Minimum optical phonon frequency, volume per atom and maximum zone-centre phonon frequency without LO shift of crystals of two elements

This page collects 10 crystals of two elements together with their minimum optical phonon frequency, volume per atom and maximum zone-centre phonon frequency without LO shift, which we calculated with Tersoff using LAMMPS.

| crystal | structure | min. optical phonon at Γ (cm⁻¹) | volume per atom (Å³) | max. phonon at Γ, no LO shift (cm⁻¹) |
|---|---|---|---|---|
| GaAs | Pa-3 | 49.25 | 20.866 | 317.11 |
| GaAs | wurtzite | 95.74 | 22.578 | 349.44 |
| SiGe5 | P-3m1 | 53.85 | 22.163 | 427.33 |
| SiGe3 | P-4m2 | 169.06 | 21.935 | 434.23 |
| Si2Ge | I-4m2 | 149.89 | 20.849 | 514.15 |
| Si5Ge | I-4m2 | 166.91 | 20.436 | 525.48 |
| Si11Ge | Pmm2 | 97.14 | 20.234 | 533.13 |
| SiO2 | P6_322 | -186.80 | 16.502 | 1238.55 |
| SiO2 | Imma | -194.58 | 19.709 | 1239.94 |
| SiC | Pnnm | 323.37 | 10.262 | 1521.07 |

On the whole, the volume per atom runs against the maximum zone-centre phonon frequency without LO shift: where the maximum zone-centre phonon frequency without LO shift is higher, the volume per atom tends to be smaller. The tendency does not hold for SiGe5 and GaAs (Pa-3). Although the maximum zone-centre phonon frequency without LO shift of SiGe5 is higher (427.33 cm⁻¹ against 317.11 cm⁻¹), its volume per atom is larger than that of GaAs (Pa-3) (22.163 Å³ against 20.866 Å³). In the phonon table, frequencies are listed with a negative sign when they are imaginary, and any such entry means the structure is not stable in the form given here.